Magnesium vacancies and their calculated maximum shift of a host atom and outward shift of the neighbours

We consider 7 magnesium vacancies. Their maximum shift of a host atom and outward shift of the neighbours were calculated at the PBEsol level with VASP and are listed in the table.

| crystal | crystal structure | defect | max. shift of a host atom (Å) | mean outward shift of neighbours (Å) |
|---|---|---|---|---|
| MgZnTe2 | P3m1 | Mg vacancy, cell of 35 atoms | 0.34 | -0.301 |
| Mg3Zn2CdSe6 | P3m1 | Mg vacancy (site 2 of 3), cell of 35 atoms | 0.23 | -0.191 |
| Mg5ZnS6 | Cmmm | Mg vacancy (site 2 of 3), cell of 23 atoms | 0.09 | 0.039 |
| MgZn2CdS4 | P3m1 | Mg vacancy, cell of 31 atoms | 0.08 | -0.069 |
| Mg3Zn3Cd2Se8 | Cmm2 | Mg vacancy (site 2 of 2), cell of 31 atoms | 0.16 | -0.152 |
| Mg5Pb | R32 | Mg vacancy (next to 9 Mg and 3 Pb), cell of 23 atoms | 0.06 | -0.026 |
| Mg7Al | P-6m2 | Mg vacancy (site 3 of 3), cell of 47 atoms | 0.04 | -0.038 |

The maximum shift of a host atom ranges from 0.04 Å for the Mg vacancy in Mg7Al to 0.34 Å for the Mg vacancy in MgZnTe2. A larger outward shift of the neighbours is mostly accompanied by a smaller maximum shift of a host atom in this set, though not in every case. The Mg vacancy in Mg5ZnS6 runs against this trend. Its outward shift of the neighbours is larger than that of the Mg vacancy in Mg7Al (0.039 Å against -0.038 Å), yet its maximum shift of a host atom is larger (0.09 Å against 0.04 Å).